This entry collects volume per atom and net spin moment per atom of 11 crystals of space group Imm2, each obtained with PBE in VASP 6.6.1.

| crystal | volume per atom (Å³) | net moment per atom (μB) |
|---|---|---|
| LuTiCo11 | 12.29 | 1.149 |
| TaNbV2O8 | 11.19 | 0.333 |
| Al2CoNi | 11.90 | 0.141 |
| LuTiNi11 | 12.16 | 0.128 |
| YMn11Re | 12.72 | 0.060 |
| Sr2IrS2O2 | 18.77 | 0.039 |
| Ta6Cr3Co3C2 | 13.23 | 0.002 |
| Cr4Tl13Si4 | 24.85 | 0.001 |
| NaNi3SiGe | 14.33 | 0.000 |
| LuMn4Al7Fe | 14.59 | 0.000 |
| Ti8Al15Co7 | 14.07 | 0.000 |

- Where the volume per atom is larger, the net spin moment per atom is mostly smaller.
- Compare Sr2IrS2O2 with Ti8Al15Co7: the volume per atom is 18.77 Å³ against 14.07 Å³, while the net spin moment per atom is 0.039 μB against 0.000 μB, so the net spin moment per atom of Sr2IrS2O2 is larger despite its larger volume per atom.
- Another counterexample comes from LuTiCo11, whose volume per atom (12.29 Å³) is larger than that of Al2CoNi (11.90 Å³). Its net spin moment per atom, however, is larger, at 1.149 μB versus 0.141 μB for Al2CoNi.
- LuTiCo11 and LuTiNi11 nearly match in volume per atom, at 12.29 Å³ and 12.16 Å³, while their net spin moments per atom of 1.149 μB and 0.128 μB are well apart.
- For the 3 crystals that contain lutetium, the mean net spin moment per atom comes to 0.426 μB, while the other crystals give 0.072 μB.